## Density of states near the Fermi level and defect formation energy for a set of hydrogen interstitials in crystals that contain boron

For this exercise we took 7 hydrogen interstitials in crystals that contain boron and calculated their density of states near the Fermi level and defect formation energy with PBEsol, using GPAW. The results are in the table.

| crystal | crystal structure | defect | DOS within 0.4 eV of the Fermi level (states/eV per atom) | defect formation energy (eV) |
|---|---|---|---|---|
| Ga3BAs4 | P3m1 | H interstitial, cell of 33 atoms | 0.11 | 0.0 |
| W2B | I4/mcm | H interstitial, cell of 25 atoms | 0.52 | 0.6 |
| Mg2MnB6 | C2/m | H interstitial, cell of 28 atoms | 0.32 | 0.8 |
| MgHfB4 | Pmmm | H interstitial, cell of 25 atoms | 0.19 | 0.9 |
| CaB3C3 | R3m | H interstitial, cell of 29 atoms | 0.26 | 1.2 |
| HfB2 | P6/mmm | H interstitial, cell of 25 atoms | 0.13 | 1.6 |
| MnB2 | P6/mmm | H interstitial, cell of 25 atoms | 0.31 | 2.0 |

We also compared the density of states near the Fermi level with the defect formation energy, but in this table the two showed no clear relation. Looking down the defect formation energy column, we found the largest value for the H interstitial in MnB2 (2.0 eV) and the smallest for the H interstitial in Ga3BAs4 (0.0 eV).

The defects we considered were neutral. Their energies referred to atoms exchanged with the pure elements.